Crystals of space group Aem2 compared by volume per atom, Young's modulus, lattice parameter c and Debye temperature

This table contains calculated values of volume per atom, Young's modulus, lattice parameter c and Debye temperature for 7 crystals of space group Aem2. All calculations were done in UPET 0.3.1 using PET-OMAD-S.

| crystal | volume per atom (Å³) | Young's modulus (GPa) | c (Å) | elastic Debye temperature (K) |
|---|---|---|---|---|
| ZnCuAgSnTe4 | 29.7 | 40.5 | 12.2790 | 170 |
| Li2HgSiSe4 | 23.9 | 33.8 | 10.9921 | 187 |
| CdCu2SnSe4 | 24.1 | 44.7 | 11.4450 | 195 |
| ZnCd2HgSe2S2 | 25.0 | 48.7 | 11.7435 | 199 |
| CdGeAs2 | 25.2 | 62.0 | 11.4647 | 235 |
| CdSiAs2 | 24.0 | 71.8 | 11.2209 | 270 |
| Mo2Si3Ge | 13.7 | 358.8 | 7.9107 | 634 |

With 634 K, Mo2Si3Ge has the highest Debye temperature in the table, while ZnCuAgSnTe4 has the lowest, 170 K. There is a tendency for the Young's modulus to be higher in crystals whose Debye temperature is higher. This does not hold for Li2HgSiSe4 and ZnCuAgSnTe4: Li2HgSiSe4 has the higher Debye temperature of the two, 187 K compared with 170 K, while its Young's modulus of 33.8 GPa is lower than the 40.5 GPa of ZnCuAgSnTe4. For the 3 crystals that contain silicon, the mean Debye temperature is 364 K. The rest have a mean of 200 K.